**Calculated formation energy, volume per atom and shear modulus of crystals that contain zinc**

The table below lists the formation energy, volume per atom and shear modulus of 11 crystals that contain zinc, as they were calculated with PET-MAD-S 1.6 in UPET.

| crystal | structure | formation energy (eV/atom) | volume per atom (Å³) | shear modulus (GPa) |
|---|---|---|---|---|
| K2ZnCl2F2 | I4/mmm | -2.29 | 23.19 | 11.20 |
| Mg4Zn2CdHgS8 | Cm | -1.21 | 22.58 | 21.43 |
| Zn7Se3S4 | R3m | -0.95 | 20.90 | 32.35 |
| Zn4In2CuAgSe8 | Amm2 | -0.69 | 24.43 | 22.20 |
| Mg2Zn3HgTe6 | P3m1 | -0.68 | 31.33 | 16.95 |
| ZnCu2SnSe2S2 | P-4 | -0.54 | 21.46 | 26.81 |
| ZnGaAuSe3 | Cm | -0.52 | 24.03 | 19.99 |
| ZnPdIr2B2 | Cc | -0.37 | 12.30 | 70.31 |
| ThZn2 | P6/mmm | -0.37 | 21.53 | 34.77 |
| ZnCd2Pd | Pmm2 | -0.23 | 17.26 | 23.38 |
| HfTiV2Zn12 | I4/mmm | -0.17 | 14.34 | 58.41 |

As a tendency, the volume per atom decreased across the table as the shear modulus increased. This did not hold for ThZn2 and ZnCd2Pd. The shear modulus of ThZn2 was higher (34.77 GPa against 23.38 GPa), while its volume per atom was larger (21.53 Å³ against 17.26 Å³). The tendency was likewise broken by Zn4In2CuAgSe8 when set beside K2ZnCl2F2. Its shear modulus was higher, 22.20 GPa as opposed to 11.20 GPa for K2ZnCl2F2, while its volume per atom was larger, 24.43 Å³ as opposed to 23.19 Å³.